Table of formation energy and density of states at the Fermi level for crystals with the zinc-blende structure

For 6 crystals with the zinc-blende structure, the table gives the formation energy and density of states at the Fermi level as calculated with PBEsol in GPAW 26.7.0.

```
crystal	formation energy (eV/atom)	DOS at the Fermi level (states/eV per atom)
TaN	-0.7790	0.71
NaS	-0.0319	3.65
PdSi	-0.0105	0.44
GeSn	0.0250	0.03
WC	0.5242	0.49
TaGe	1.1065	0.83
```

The formation energy ranges from -0.7790 eV/atom for TaN to 1.1065 eV/atom for TaGe. Between the density of states at the Fermi level and the formation energy there is no clear relation in this data.